### Table of minimum optical phonon frequency, formation energy and density for crystals that contain oxygen

We calculated the minimum optical phonon frequency, formation energy and density of 11 crystals that contain oxygen with SevenNet-0. The calculations were run in SevenNet, and the results are collected in the table below.

| crystal | structure | min. optical phonon at Γ (cm⁻¹) | formation energy (eV/atom) | density (g/cm³) |
|---|---|---|---|---|
| YSc2AlO6 | R-3 | 142.2 | −3.3250 | 4.146 |
| In3SbO6 | R3 | 108.2 | −1.4681 | 6.809 |
| ZrO2 | P2_1/c | 105.7 | −3.3763 | 5.582 |
| AlGaN2O8 | C2 | 90.7 | −0.8192 | 3.112 |
| K2CaSiO4 | I-42m | −36.0 | −2.3476 | 2.619 |
| HfTiPb2O6 | R3m | −62.2 | −2.4678 | 8.954 |
| TaAlO4 | P-4m2 | −86.8 | −2.7207 | 7.548 |
| CaTi2PbO6 | Imm2 | −93.9 | −2.7395 | 6.019 |
| Al2Tl2SO3 | R-3m | −151.2 | −1.8321 | 5.630 |
| CaAgOF | P4/nmm | −170.4 | −1.9456 | 5.232 |
| Li3TaO4 | I4/mmm | −220.1 | −2.4769 | 5.917 |

No clear connection between the density and the minimum optical phonon frequency can be seen in these data. Of the crystals listed, HfTiPb2O6 has the highest density, at 8.954 g/cm³, and K2CaSiO4 has the lowest density, at 2.619 g/cm³.

When checking the phonon frequencies below, look first for negative entries. Each of them marks an imaginary frequency, which means the structure is not stable in the form listed.